# Table of mean nearest-neighbour distance and density across crystals that contain hafnium

Using HSE06 in the unnamed code, we computed the mean nearest-neighbour distance and density of 19 crystals that contain hafnium. The table summarizes what came out. The mean atomic mass is listed for reference only. It is taken from the formula and was not calculated.

| crystal | mean nearest-neighbour distance (Å) | density (g/cm³) | mean atomic mass (u) |
|---|---|---|---|
| Mg2HfTiO6 (R3) | 1.967 | 5.7 | 37.1 |
| Hf3WO8 (Immm) | 2.025 | 9.5 | 70.6 |
| CaHfF6 (Fm-3m) | 2.036 | 3.6 | 41.6 |
| Ba3HfTi2O9 (P-3m1) | 2.156 | 7.0 | 55.3 |
| SrHfO3 (R-3c) | 2.169 | 7.6 | 62.8 |
| HfTaVC3 (Imm2) | 2.175 | 11.5 | 74.4 |
| HfNbC (Cm) | 2.198 | 10.4 | 94.5 |
| HfNb3N4 (I4/mmm) | 2.206 | 9.9 | 64.2 |
| Hf3Ta5N8 (Amm2) | 2.207 | 14.8 | 97.0 |
| HfTa2NbN4 (Pmm2) | 2.215 | 13.1 | 86.2 |
| Hf3TaN4 (P4/mmm) | 2.219 | 14.2 | 96.6 |
| KSrHf2O6 (P4/mmm) | 2.234 | 6.8 | 58.0 |
| ZrHfCN (R3m) | 2.293 | 10.0 | 73.9 |
| HfCo2Ge2 (I4/mmm) | 2.402 | 10.4 | 88.3 |
| HfGeSe4 (I4_1/a) | 2.467 | 7.0 | 94.5 |
| HfMoSi (Fmmm) | 2.608 | 10.4 | 100.8 |
| HfCo (CsCl type) | 2.778 | 11.9 | 118.7 |
| Ba2HfSe4 (I4/mmm) | 2.784 | 5.8 | 109.9 |
| HfTe (WC type) | 2.889 | 10.9 | 153.0 |

- The table shows a positive tendency between mean atomic mass and mean nearest-neighbour distance. A higher mean atomic mass mostly comes with a larger mean nearest-neighbour distance.
- A counterexample: HfTaVC3 (mean atomic mass 74.4 u, mean nearest-neighbour distance 2.175 Å) and KSrHf2O6 (mean atomic mass 58.0 u, mean nearest-neighbour distance 2.234 Å). The mean atomic mass of HfTaVC3 is higher, yet its mean nearest-neighbour distance is smaller.
- The mean nearest-neighbour distance spans a range from 1.967 Å for Mg2HfTiO6 up to 2.889 Å for HfTe.

These results do not establish that each crystal can be made. Some of them exist only as calculated structures.